### Crystals that contain indium: density, mean nearest-neighbour distance and formation energy

Below are the density, mean nearest-neighbour distance and formation energy of 7 crystals that contain indium. All values were calculated with PBEsol in VASP 6.6.1.

| crystal | structure | density (g/cm³) | mean nearest-neighbour distance (Å) | formation energy (eV/atom) |
|---|---|---|---|---|
| AlGaIn2O6 | Imm2 | 4.45 | 1.857 | −2.01 |
| ScAl2In2N5 | I-4m2 | 5.06 | 2.008 | −0.87 |
| GaIn2FeSe6 | P-6m2 | 5.88 | 2.522 | −0.30 |
| Y3Al3In2N8 | Cm | 6.10 | 2.171 | −1.00 |
| AlIn3SbN3 | Pmm2 | 6.23 | 2.138 | 0.00 |
| InSn3 | I4/mmm | 7.45 | 3.280 | −0.01 |
| In3Cu3Ag4 | Amm2 | 9.37 | 2.746 | 0.10 |

The density of In3Cu3Ag4, 9.37 g/cm³, is the highest value in the table, and that of AlGaIn2O6, 4.45 g/cm³, is the lowest. Crystals with a higher density mostly have a higher formation energy as well. An exception is Y3Al3In2N8, whose density of 6.10 g/cm³ is higher than that of ScAl2In2N5 (5.06 g/cm³), while its formation energy, −1.00 eV/atom, is lower than that of ScAl2In2N5, −0.87 eV/atom. The 4 crystals that contain aluminium have a mean density of 5.46 g/cm³, while the others have one of 7.57 g/cm³.